For 9 crystals of three elements, the effective hole mass and band gap shown below come from calculations with r2SCAN, run in VASP 6.6.1.

```
crystal          structure  hole mass (mₑ)  band gap (eV)
GaAuS2               I-42d            0.19          0.343
GaB4As5                 Cm            0.23          0.778
SnSiO3                 R3m            0.48          1.131
RbPbBr3   cubic perovskite            0.17          2.024
TiCdN2               I-42d            0.98          2.164
HfTiO4                Pmmm            2.14          2.279
Sr3Ti2O7            I4/mmm            1.40          2.358
HfGe3O8              P-42m            1.75          2.437
Lu2SO2               P-3m1            0.92          3.545
```

As a rule, band gap and effective hole mass rise together in this table. Not every pair fits. With a band gap of 3.545 eV, Lu2SO2 is ahead of HfTiO4 at 2.279 eV, but its effective hole mass of 0.92 mₑ is smaller than the 2.14 mₑ of HfTiO4.

A further case is RbPbBr3 set beside GaB4As5. Here the larger band gap belongs to RbPbBr3, 2.024 eV against 0.778 eV, yet RbPbBr3 comes out with an effective hole mass of 0.17 mₑ, which is smaller than the 0.23 mₑ of GaB4As5. Looking at band gap alone, Lu2SO2 leads with 3.545 eV, and GaAuS2 trails with 0.343 eV.